The table below lists the density and volume per atom of 10 crystals that contain zirconium, which I calculated with AM05 in VASP. The column with the mean atomic mass is determined by the formula of each crystal rather than by the calculations.

```json
[
  {"crystal": "Ba2ZrTiSe6", "structure": "Pmm2", "density (g/cm³)": 5.47, "mean atomic mass (u)": 89, "volume per atom (Å³)": 26.97},
  {"crystal": "ZrWN2", "structure": "P4/mmm", "density (g/cm³)": 11.72, "mean atomic mass (u)": 76, "volume per atom (Å³)": 10.74},
  {"crystal": "ZrHfN2", "structure": "P3m1", "density (g/cm³)": 10.72, "mean atomic mass (u)": 74, "volume per atom (Å³)": 11.53},
  {"crystal": "ZrS", "structure": "P4/nmm", "density (g/cm³)": 5.93, "mean atomic mass (u)": 62, "volume per atom (Å³)": 17.26},
  {"crystal": "ZrO", "structure": "P-62m", "density (g/cm³)": 7.08, "mean atomic mass (u)": 54, "volume per atom (Å³)": 12.58},
  {"crystal": "ZrC", "structure": "zinc blende", "density (g/cm³)": 5.34, "mean atomic mass (u)": 52, "volume per atom (Å³)": 16.06},
  {"crystal": "Ba2ZrTiO6", "structure": "Fm-3m", "density (g/cm³)": 6.23, "mean atomic mass (u)": 51, "volume per atom (Å³)": 13.58},
  {"crystal": "ZrSi2", "structure": "Fddd", "density (g/cm³)": 5.07, "mean atomic mass (u)": 49, "volume per atom (Å³)": 16.09},
  {"crystal": "Zr2HfTiO8", "structure": "P-1", "density (g/cm³)": 6.17, "mean atomic mass (u)": 45, "volume per atom (Å³)": 12.05},
  {"crystal": "ZrTiV2Si8", "structure": "C222", "density (g/cm³)": 4.73, "mean atomic mass (u)": 39, "volume per atom (Å³)": 13.64}
]
```

I obtain the largest volume per atom for Ba2ZrTiSe6, with 26.97 Å³, and the smallest for ZrWN2, with 10.74 Å³. Crystals with a higher density tend to have a smaller volume per atom, although the trend is not without exceptions. For Ba2ZrTiSe6 and ZrTiV2Si8, the trend is reversed: Ba2ZrTiSe6 has the higher density of the two (5.47 g/cm³ and 4.73 g/cm³), but the volume per atom of Ba2ZrTiSe6 (26.97 Å³) is larger than that of ZrTiV2Si8 (13.64 Å³). I attribute the greater density of Ba2ZrTiSe6 to the heavier atoms it contains. Its mean atomic mass is 89 u, while that of ZrTiV2Si8 is 39 u, and this difference more than offsets the larger volume per atom of Ba2ZrTiSe6.